Calculated density, effective hole mass, mean nearest-neighbour distance and minimum direct gap: crystals of space group R-3m

13 crystals of space group R-3m, density, effective hole mass, mean nearest-neighbour distance and minimum direct gap. All values calculated with r2SCAN in VASP.

```
crystal,density (g/cm³),hole mass (mₑ),mean nearest-neighbour distance (Å),minimum direct gap (eV)
GaIn3H12,2.84,0.4,1.839,2.3
Cs2LiScCl6,3.18,1.8,2.734,4.3
RbICl2,3.50,1.4,2.810,2.7
NaAsF4,3.87,3.4,2.149,4.3
KYSe2,4.08,0.5,2.991,3.2
ScCuSe2,4.41,0.4,2.359,1.8
Cs2O,4.54,2.4,2.860,1.8
Ba2CaB2O6,4.71,1.6,1.729,5.0
Sc4GaN5,4.80,0.6,2.220,1.7
RbNbN2,5.86,0.3,2.324,1.5
ScAuTe2,6.30,0.3,2.655,1.0
TlBiSe2,7.86,0.2,3.047,0.5
GaInN2,8.00,0.6,2.194,1.2
```

Crystals with a larger minimum direct gap mostly have a lower density. Compare Ba2CaB2O6 and GaIn3H12: minimum direct gap 5.0 eV against 2.3 eV, density 4.71 g/cm³ against 2.84 g/cm³. Here the larger minimum direct gap comes with a density that is higher.

Crystals that contain nitrogen (3 of them) average 6.22 g/cm³ in density. The remaining crystals average 4.53 g/cm³. Density ranges from 2.84 g/cm³ for GaIn3H12 to 8.00 g/cm³ for GaInN2.